## Density, elastic constant C33, longitudinal speed of sound and elastic constant C13 of crystals that contain phosphorus

Below are 8 crystals that contain phosphorus with their density, elastic constant C33, longitudinal speed of sound and elastic constant C13, calculated with PET-OMat-S using UPET.

```
crystal  structure  density (g/cm³)  C33 (GPa)  longitudinal speed of sound (km/s)  C13 (GPa)
In6AsP5       P3m1            4.715      114.8                                 4.5       27.2
Ga3As2P      I-4m2            4.734      102.3                                 5.0       44.7
Al2SbP       P-4m2            3.407       97.1                                 5.7       45.4
TaP         I4_1md           11.045      299.2                                 5.7      138.9
Li5MgP      P4/mmm            1.155       23.8                                 5.8       15.4
Si3P4         P31c            2.395      123.3                                 6.8       32.3
AlB4P4N        R3m            2.951      379.7                                10.7       45.0
BP        wurtzite            2.947      435.2                                11.2       23.6
```

The density mostly goes up with the elastic constant C13. Al2SbP and Ga3As2P go against this. Al2SbP has the higher elastic constant C13 (45.4 GPa against 44.7 GPa), yet its density is lower (3.407 g/cm³ against 4.734 g/cm³). The range of density runs from 1.155 g/cm³ for Li5MgP up to 11.045 g/cm³ for TaP.